Density of states near the Fermi level, mean nearest-neighbour distance and density of crystals that contain mercury from calculation

This table holds calculated values, not measured ones: the density of states near the Fermi level, mean nearest-neighbour distance and density of 11 crystals that contain mercury, obtained with vdW-DF-C09 in SIESTA.

| crystal | structure | DOS within 0.2 eV of the Fermi level (states/eV per atom) | mean nearest-neighbour distance (Å) | density (g/cm³) |
|---|---|---|---|---|
| SrHgCl3 | R3c | 0.33 | 2.85 | 4.390 |
| HgSnS2 | P4/mmm | 0.22 | 2.80 | 7.250 |
| GaHgSe2 | R-3m | 0.19 | 2.76 | 8.140 |
| Hg4SnS5 | R-3m | 0.21 | 2.74 | 8.494 |
| HgPb2Te3 | Immm | 0.28 | 3.12 | 8.645 |
| HgPb2Se3 | Immm | 0.10 | 2.94 | 8.664 |
| Zr3Ti3Hg2 | R32 | 0.73 | 2.73 | 9.025 |
| MnGa2Hg2 | Fmmm | 0.53 | 2.49 | 10.146 |
| MnHg2Sn2 | Fmmm | 0.39 | 2.61 | 10.372 |
| MnHg2Ge2 | Fmmm | 0.40 | 2.48 | 10.410 |
| MnHg2Pb2 | Fmmm | 0.58 | 2.73 | 11.560 |

The largest mean nearest-neighbour distance in the table belongs to HgPb2Te3, at 3.12 Å, and the smallest to MnHg2Ge2, at 2.48 Å. As a tendency, the density falls as the mean nearest-neighbour distance rises in this table. The tendency does not hold for HgPb2Te3 and HgSnS2. The mean nearest-neighbour distance of HgPb2Te3 is 3.12 Å and that of HgSnS2 is 2.80 Å, but the density of HgPb2Te3, 8.645 g/cm³, is higher than the 7.250 g/cm³ of HgSnS2. Another case I want to point out involves HgPb2Se3 and GaHgSe2. I obtain a mean nearest-neighbour distance of 2.94 Å for HgPb2Se3 and 2.76 Å for GaHgSe2, so HgPb2Se3 has the larger mean nearest-neighbour distance. The density of HgPb2Se3, however, is higher, with 8.664 g/cm³ for HgPb2Se3 against 8.140 g/cm³ for GaHgSe2. For MnHg2Ge2 2.48 Å, MnHg2Sn2 2.61 Å, MnHg2Pb2 2.73 Å, where one element is replaced by the next heavier member of its group, the mean nearest-neighbour distance goes up every time.